This page collects calculated mean nearest-neighbour distance and surface energy for 21 films that contain molybdenum. The calculations used PET-MAD-S 1.6 in UPET.

| crystal | crystal structure | film | mean nearest-neighbour distance (Å) | surface energy (J/m²) |
|---|---|---|---|---|
| NbMo5(100) | P2/m | 5.5 Å | 2.523 | 3.159 |
| NbMo3(0001) | R-3m | 3.7 Å | 2.479 | 2.969 |
| NbMo(100) | Cmmm | 12.9 Å | 2.723 | 2.936 |
| Nb2W2Mo(100) | C2/m | 12.9 Å | 2.644 | 2.847 |
| TiMo(100) | Cmmm | 11.1 Å | 2.620 | 2.703 |
| AlMo3(010) | Immm | 4.4 Å | 2.586 | 2.573 |
| WMoSi4(110) | Cmme | 3.9 Å | 2.377 | 2.555 |
| MoP(11-20) | WC type | 9.6 Å | 2.411 | 2.532 |
| PtMo(100) | Pmma | 11.3 Å | 2.667 | 2.521 |
| Mo2AsP(010) | Pmc2_1 | 12.8 Å | 2.421 | 2.395 |
| ZrMoN2(11-20) | P-6m2 | 5.9 Å | 2.098 | 2.366 |
| W3Mo2Si10(001) | C2/m | 14.8 Å | 2.555 | 2.296 |
| TiMoN(100) | I-4m2 | 8.5 Å | 2.061 | 2.248 |
| Ti3MoN2(100) | Imm2 | 8.3 Å | 2.030 | 2.218 |
| MoSi2(001) | I4/mmm | 7.8 Å | 2.517 | 2.082 |
| HfMoP2(010) | Imm2 | 3.4 Å | 2.434 | 2.061 |
| MoSiC2(11-20) | R3m | 4.6 Å | 1.855 | 2.046 |
| TiRuMo2N2(100) | Imm2 | 6.3 Å | 2.076 | 1.979 |
| LiMoO2(11-20) | R-3m | 6.9 Å | 2.006 | 1.684 |
| TaMoO4(001) | P2_1/c | 7.4 Å | 1.937 | 1.349 |
| ReMoTe2S2(110) | Imm2 | 10.2 Å | 2.468 | 0.561 |

The highest surface energy in the table belongs to NbMo5(100), at 3.159 J/m². The lowest belongs to ReMoTe2S2(110), at 0.561 J/m². Where the mean nearest-neighbour distance is larger, the surface energy is usually higher too. Compare PtMo(100) (mean nearest-neighbour distance 2.667 Å, surface energy 2.521 J/m²) with NbMo3(0001) (mean nearest-neighbour distance 2.479 Å, surface energy 2.969 J/m²). Here the crystal with the larger mean nearest-neighbour distance has the lower surface energy. Among the entries, 4 contain niobium. Their surface energy averages 2.978 J/m², while the other crystals average 2.128 J/m².